# Maximum atomic spin moment and maximum gap near the Fermi level of point defects in crystals that contain oxygen

Here we look at 13 point defects in crystals that contain oxygen. Their maximum atomic spin moment and maximum gap near the Fermi level were calculated in GPAW with LDA, and the table below shows the results. The structures entering these calculations come from an earlier relaxation with r2SCAN.

```
crystal,crystal structure,defect,max. spin moment of an atom (μB),max. gap near the Fermi level (eV)
Tl2O,–,"25% N, sheet",0.238,0.279
ZnGa2O4,spinel,"Ga vacancy, cell of 27 atoms",0.271,2.074
Li2TaSbO6,R3,"Mo-doped, cell of 40 atoms",0.642,2.379
MgTiO3,R-3,25% Nb,0.335,3.283
YAlO3,R32,8.33% N,0.246,2.882
MgScGaO4,R3m,"Ag-doped, cell of 28 atoms",0.389,1.577
SiGeO4,Pnc2,"Si vacancy, cell of 23 atoms",0.365,3.119
BaSi6N8O,Imm2,"V-doped, cell of 32 atoms",0.868,1.734
ScAl2GaO6,R3,"Al vacancy (site 1 of 2), cell of 39 atoms",0.284,4.371
SiCO4,P2_1,"Ga-doped, cell of 24 atoms",0.287,4.895
Si2GeSnO8,P1,"Al-doped, cell of 24 atoms",0.185,2.954
BeTeO4,I-4,"Au-doped, cell of 30 atoms",0.448,1.554
GeO2,P4_12_12,"In-doped, cell of 24 atoms",0.283,2.411
```

The maximum atomic spin moment is largest for V-doped BaSi6N8O, at 0.868 μB, and smallest for Al-doped Si2GeSnO8, at 0.185 μB. If you compare the maximum atomic spin moment with the maximum gap near the Fermi level, you will not find a consistent pattern in this table. In maximum atomic spin moment, the Al vacancy in ScAl2GaO6 and In-doped GeO2 hardly differ (0.284 μB against 0.283 μB). In maximum gap near the Fermi level, however, they do: 4.371 eV for the Al vacancy in ScAl2GaO6, 2.411 eV for In-doped GeO2.